Band gaps in crystals of space group Pmm2

Using VASP 6.6.1 and the HSEsol method, we computed the band gaps for 6 crystals of space group Pmm2, and the table gathers them in one place. These calculations start from structures that had already been relaxed, using r2SCAN rather than the method applied here. The mean atomic mass was not computed in the calculations but derived from the formula.

| crystal | mean atomic mass (u) | band gap (eV) |
|---|---|---|
| ZrHf2TiO8 | 52 | 4.23 |
| AlGa3SbN3 | 50 | 0.00 |
| YTaPb2O6 | 78 | 3.00 |
| AlGa3As3N | 59 | 0.59 |
| AlGa3P3N | 43 | 1.35 |
| AlGa3Sb3N | 77 | 0.00 |

In the series AlGa3P3N 1.35 eV, AlGa3As3N 0.59 eV, AlGa3Sb3N 0.00 eV, only one element changes, moving down a group of the periodic table, and the band gap falls at every step. Among these crystals, no consistent link between the mean atomic mass and the band gap stands out. Although YTaPb2O6 and AlGa3Sb3N share almost the same mean atomic mass, 78 u and 77 u, the band gap of YTaPb2O6 is 3.00 eV and that of AlGa3Sb3N is 0.00 eV. A calculation of this sort does not reveal whether all of these crystals can be synthesised. Several may exist only on paper.